**Ionisation energy, minimum direct gap and electron affinity across films with (110) faces**

Here are 15 films with (110) faces, each with its ionisation energy, minimum direct gap and electron affinity. The numbers come from calculations with PBEsol, run in VASP 6.6.1.

| crystal | crystal structure | film | ionisation energy (eV) | minimum direct gap (eV) | electron affinity (eV) |
|---|---|---|---|---|---|
| Li3Al3H2F10(110) | – | 9 Å, H at the surface | 7.5 | 5.80 | 1.992 |
| ZnBe3O4(110) | Amm2 | 5.1 Å | 6.4 | 2.98 | 3.456 |
| Cs2PtBr6(110) | – | 8 Å, Br at the surface | 6.4 | 1.63 | 4.743 |
| Na3Li2I5(110) | – | 11 Å, Li at the surface | 5.9 | 3.16 | 2.768 |
| Mg3ZnO4(110) | – | 12 Å, Zn at the surface | 5.8 | 1.36 | 4.492 |
| ZnSe(110) | – | 8 Å, Se at the surface | 5.7 | 1.90 | 3.796 |
| Ga2InAs3(110) | Cmc2_1 | 4.0 Å | 5.5 | 1.98 | 3.584 |
| AlAs(110) | zinc blende | 8.1 Å | 5.4 | 1.54 | 4.336 |
| GaAgTe2(110) | I-42d | 6.7 Å | 5.3 | 0.97 | 4.471 |
| InAs(110) | zinc blende | 8.8 Å | 4.9 | 0.84 | 4.084 |
| MgO(110) | – | 10 Å, Mg at the surface | 4.7 | 2.09 | 2.580 |
| Al5In2N7(110) | – | 11 Å, In at the surface | 4.6 | 0.42 | 4.185 |
| SnSe(110) | – | 8 Å, Se at the surface | 4.6 | 0.66 | 3.946 |
| PbS(110) | rock salt | 16.7 Å | 4.5 | 0.80 | 3.741 |
| C(110) | diamond | 10.1 Å, H-capped | 3.1 | 2.10 | 0.961 |

Crystals with a larger electron affinity tend to have a smaller minimum direct gap. Cs2PtBr6(110) and SnSe(110) break the pattern. The electron affinity of Cs2PtBr6(110), 4.743 eV, is larger than the 3.946 eV of SnSe(110). Even so, its minimum direct gap is larger: 1.63 eV against 0.66 eV.

AlAs(110) and PbS(110) also go against the trend. AlAs(110) has the larger electron affinity, at 4.336 eV against 3.741 eV. Yet its minimum direct gap of 1.54 eV is larger than the 0.80 eV of PbS(110). The minimum direct gap spans a range from 0.42 eV for Al5In2N7(110) to 5.80 eV for Li3Al3H2F10(110).